Results for sheets that contain oxygen: band gap, ionisation energy and electron affinity

We calculated the band gap, ionisation energy and electron affinity of 7 sheets that contain oxygen with LAK, using VASP 6.6.1, and the results are given below. Structural relaxation had been done separately, with PBEsol.

```
crystal  band gap (eV)  ionisation energy (eV)  electron affinity (eV)
SnPHO3           4.426                     6.2                     1.8
PbO              3.011                     4.8                     1.8
Pb4SO3           1.806                     4.3                     2.5
WO2              1.715                     6.6                     4.9
Pb2SO            1.467                     4.3                     2.8
WMoO4            1.371                     6.8                     5.5
Pb4S3O           1.055                     3.9                     2.9
```

Where the band gap was larger, the electron affinity was usually smaller. A counterexample was WO2 compared with Pb2SO. Its band gap of 1.715 eV exceeded the 1.467 eV of Pb2SO, but its electron affinity of 4.9 eV was larger than the 2.8 eV of Pb2SO. Taken as a group, the 4 crystals that contain lead averaged 2.5 eV in electron affinity, the remaining ones 4.1 eV.